**A table of density of states near the Fermi level, change in volume per atom and distance to the site's neighbours for point defects in crystals that contain nitrogen**

For 8 point defects in crystals that contain nitrogen, the density of states near the Fermi level, change in volume per atom and distance to the site's neighbours were calculated with PBE using CP2K, and the results are collected in the following table.

```json
[
  {"crystal": "ZrHf5N6", "crystal structure": "P-6m2", "defect": "20% W", "DOS within 0.4 eV of the Fermi level (states/eV per atom)": 0.332, "change in volume (%)": -2.419, "mean distance to neighbours (Å)": 2.1905},
  {"crystal": "ZrN", "crystal structure": "NiAs type", "defect": "5.56% Hf", "DOS within 0.4 eV of the Fermi level (states/eV per atom)": 0.271, "change in volume (%)": -0.257, "mean distance to neighbours (Å)": 2.2677},
  {"crystal": "Hf2Ti3N5", "crystal structure": "R-3m", "defect": "6.67% C", "DOS within 0.4 eV of the Fermi level (states/eV per atom)": 0.378, "change in volume (%)": 0.536, "mean distance to neighbours (Å)": 2.2191},
  {"crystal": "WMoN2", "crystal structure": "P3m1", "defect": "6.25% S, −1.6% biaxial strain in the (0001) plane", "DOS within 0.4 eV of the Fermi level (states/eV per atom)": 0.412, "change in volume (%)": 1.883, "mean distance to neighbours (Å)": 2.3133},
  {"crystal": "TiMo3N4", "crystal structure": "P-3m1", "defect": "6.25% S", "DOS within 0.4 eV of the Fermi level (states/eV per atom)": 0.422, "change in volume (%)": 2.830, "mean distance to neighbours (Å)": 2.3083},
  {"crystal": "ZrTiRuN3", "crystal structure": "P3m1", "defect": "16.7% S", "DOS within 0.4 eV of the Fermi level (states/eV per atom)": 0.350, "change in volume (%)": 12.238, "mean distance to neighbours (Å)": 2.7698},
  {"crystal": "NbN", "crystal structure": "WC type", "defect": "25% Bi", "DOS within 0.4 eV of the Fermi level (states/eV per atom)": 0.396, "change in volume (%)": 13.567, "mean distance to neighbours (Å)": 2.4716},
  {"crystal": "HfTiN2", "crystal structure": "P4/mmm", "defect": "25% P", "DOS within 0.4 eV of the Fermi level (states/eV per atom)": 0.502, "change in volume (%)": 13.971, "mean distance to neighbours (Å)": 2.3614}
]
```

At one end of the range lies HfTiN2 with 25% P, with a density of states near the Fermi level of 0.502 states/eV per atom. At the other lies ZrN with 5.56% Hf, with 0.271 states/eV per atom. A tendency can be seen for the change in volume per atom to be larger in crystals whose density of states near the Fermi level is higher. Against this trend, WMoN2 with 6.25% S has a higher density of states near the Fermi level than ZrTiRuN3 with 16.7% S (0.412 states/eV per atom and 0.350 states/eV per atom), but a change in volume per atom that is smaller, 1.883 % as opposed to 12.238 %.